We calculated the minimum direct gap, electron affinity and mean nearest-neighbour distance of 9 films with (100) faces with PBEsol in Quantum ESPRESSO. The table collects the results.

| crystal | crystal structure | film | minimum direct gap (eV) | electron affinity (eV) | mean nearest-neighbour distance (Å) |
|---|---|---|---|---|---|
| RbAuO2(100) | Cmcm | 4.7 Å | 1.840 | 1.7 | 2.167 |
| HfO2(100) | P4_2/nmc | 3.6 Å | 3.972 | 2.2 | 1.981 |
| AlBN2(100) | Pmn2_1 | 12.7 Å | 2.810 | 2.2 | 1.620 |
| HfTiO4(100) | Pmn2_1 | 7.8 Å | 3.985 | 3.4 | 1.846 |
| GaAlN2(100) | P-4m2 | 11.0 Å | 2.229 | 3.7 | 1.881 |
| AlInO3(100) | C2/m | 12.6 Å | 2.615 | 4.2 | 1.849 |
| ZnGeN2(100) | Pna2_1 | 10.9 Å | 1.142 | 4.4 | 1.851 |
| Al2In3P5(100) | I-4m2 | 6.1 Å | 0.710 | 4.9 | 2.443 |
| PbO2(100) | Pbcn | 10.1 Å | 0.252 | 7.6 | 2.119 |

Crystals with a larger minimum direct gap tend to have a smaller mean nearest-neighbour distance. HfO2(100) runs against this tendency: its minimum direct gap is larger than that of AlInO3(100) (3.972 eV vs. 2.615 eV), but its mean nearest-neighbour distance is larger (1.981 Å vs. 1.849 Å).